Calculated volume per atom, minimum direct gap, density and effective hole mass for crystals that contain antimony

All 8 crystals that contain antimony in the table were run with r2SCAN+rVV10 in VASP 6.6.1, and the columns give volume per atom, minimum direct gap, density and effective hole mass. Whether every crystal here can be made is not something these calculations show. Some are known only on paper.

| crystal | structure | volume per atom (Å³) | minimum direct gap (eV) | density (g/cm³) | hole mass (mₑ) |
|---|---|---|---|---|---|
| B3SbN2 | R32 | 14.56 | 1.29 | 3.463 | 1.5 |
| Na3SbO4 | P-43n | 14.60 | 2.95 | 3.622 | 3.1 |
| GeSb2Te2S2 | R3m | 26.96 | 0.97 | 5.591 | 0.4 |
| Sb4Te2Se3S | Cm | 28.52 | 0.60 | 5.888 | 0.5 |
| GeBiSbTe4 | C2/m | 31.86 | 0.57 | 6.804 | 0.1 |
| GeSnSb4Te8 | C2/m | 31.89 | 0.39 | 6.320 | 0.1 |
| GeBiSbTe4 | Pm | 32.06 | 0.37 | 6.761 | 0.6 |
| GeBiSb3Te7 | P3m1 | 32.22 | 0.46 | 6.614 | 0.1 |

Mostly, the crystals with a larger volume per atom also show a higher density. Not every crystal follows the trend. For GeBiSb3Te7 the volume per atom is 32.22 Å³, larger than the 31.86 Å³ of GeBiSbTe4 (C2/m), and still its density (6.614 g/cm³) is lower than that of GeBiSbTe4 (C2/m) (6.804 g/cm³). Recall that density is just mean atomic mass over volume per atom. In u and Å³, the factor 1.6605 turns this into g/cm³.